## Formation energy, lattice parameter a and density of crystals of the Cu3Au type

Table entries give the formation energy, lattice parameter a and density for 11 crystals of the Cu3Au type. These values come from LDA calculations carried out in Quantum ESPRESSO. The mean atomic mass requires no calculation of the crystal. It is fixed by the composition.

| crystal | formation energy (eV/atom) | a (Å) | density (g/cm³) | mean atomic mass (u) |
|---|---|---|---|---|
| Ni3Si | -0.53 | 3.43 | 8.4 | 51 |
| LaPb3 | -0.53 | 4.83 | 11.2 | 190 |
| Ni3Ge | -0.35 | 3.49 | 9.7 | 62 |
| Ni3Sn | -0.22 | 3.64 | 10.2 | 74 |
| Ag3Hg | -0.02 | 4.07 | 12.9 | 131 |
| HgBi3 | 0.10 | 4.82 | 12.3 | 207 |
| AlIn3 | 0.11 | 4.50 | 6.8 | 93 |
| SrLa3 | 0.13 | 5.21 | 5.9 | 126 |
| CuMo3 | 0.18 | 3.82 | 10.4 | 88 |
| HgSb3 | 0.24 | 4.65 | 9.3 | 141 |
| CuIr3 | 0.24 | 3.76 | 20.0 | 160 |

Crystals with a larger lattice parameter a tend to have a higher mean atomic mass as well. The tendency does not hold for AlIn3 and CuIr3: AlIn3 has the larger lattice parameter a, 4.50 Å against 3.76 Å, but a lower mean atomic mass, 93 u against 160 u. CuMo3 and CuIr3 have nearly the same lattice parameter a, at 3.82 Å and 3.76 Å. Their mean atomic masses, however, differ clearly: 88 u and 160 u. The lattice parameter a ranges from 3.43 Å for Ni3Si to 5.21 Å for SrLa3.